### Computed band gap and shear modulus for a set of crystals that contain boron

The following table reports the band gap and shear modulus of 6 crystals that contain boron. All values were computed at the r2SCAN+D3(BJ) level with VASP 6.6.1.

```
crystal       structure  band gap (eV)  shear modulus (GPa)
BAs         zinc blende            1.4               139.55
InBN2             P-4m2            1.1               115.54
B2SbAs            P-4m2            0.9               110.31
Al3BSb2As2         Amm2            0.2                44.74
BP          zinc blende            1.4               178.61
BSb         zinc blende            0.9                92.44
```

Among the crystals considered, BP has the highest shear modulus (178.61 GPa) and Al3BSb2As2 the lowest (44.74 GPa). The data suggest that the shear modulus is generally higher in crystals whose band gap is larger. The mean shear modulus is 82.50 GPa for the 3 crystals that contain antimony and 144.57 GPa for the rest of the set.